## Table of change in volume per atom and distance to the site's neighbours for point defects in crystals that contain silicon

Here you find 11 point defects in crystals that contain silicon with their change in volume per atom and distance to the site's neighbours, each calculated with PET-OMat-S in UPET.

```
crystal,crystal structure,defect,change in volume (%),mean distance to neighbours (Å)
NaGaSi2O6,C2/c,"Ge-doped, cell of 40 atoms",-0.63,1.959
Si,R-3,"6.25% C, −1% biaxial strain in the (0001) plane",-2.63,2.010
Si3GeSnC3,P3m1,"N-doped, cell of 32 atoms",0.15,2.106
Y2Si2O7,C2/m,10% Sc,-1.27,2.163
CoMoSi,half-Heusler,25% Al,1.34,2.456
FeCo2Si,Heusler,"Ni-doped, cell of 32 atoms",-0.49,2.466
CrCo2Si,Heusler,"Ga-doped, cell of 32 atoms",0.58,2.492
NiPtSi,P-62m,"As-doped, cell of 27 atoms",1.09,2.585
WSi2,P6_222,"Cu-doped, cell of 27 atoms",0.12,2.619
Ni3PdSi2Ge2,Pm,25% Bi,6.35,2.797
Ti3TaSi4,Pmmm,12.5% As,1.79,2.827
```

In general, a larger change in volume per atom goes with a larger distance to the site's neighbours in this table. Compare CoMoSi with 25% Al and Cu-doped WSi2: the change in volume per atom is 1.34 % for CoMoSi with 25% Al and 0.12 % for Cu-doped WSi2, while the distance to the site's neighbours is 2.456 Å and 2.619 Å. So CoMoSi with 25% Al has the larger change in volume per atom but a smaller distance to the site's neighbours. Of all entries, Ni3PdSi2Ge2 with 25% Bi shows the largest change in volume per atom (6.35 %) and Si with 6.25% C the smallest (−2.63 %).